For 9 crystals of space group R-3c, the band gap and formation energy were calculated with PBEsol, using Quantum ESPRESSO, and are collected in the table.

| crystal | band gap (eV) | formation energy (eV/atom) |
|---|---|---|
| InF3 | 4.2 | −2.5277 |
| Ca4PtO6 | 2.4 | −2.4511 |
| Cs6Cl4O | 2.3 | −1.7886 |
| Cs6Br4O | 2.1 | −1.7094 |
| LiZn3SbO6 | 1.6 | −1.4299 |
| AlInS3 | 1.2 | −0.7408 |
| AlInSe3 | 0.0 | −0.5254 |
| Fe2Se3 | 0.0 | −0.3241 |
| NiAu2Sn3 | 0.0 | −0.1994 |

In general, the band gap is smaller where the formation energy is higher. The mean formation energy is −1.8447 eV/atom for the 4 crystals that contain oxygen and −0.8635 eV/atom for all others.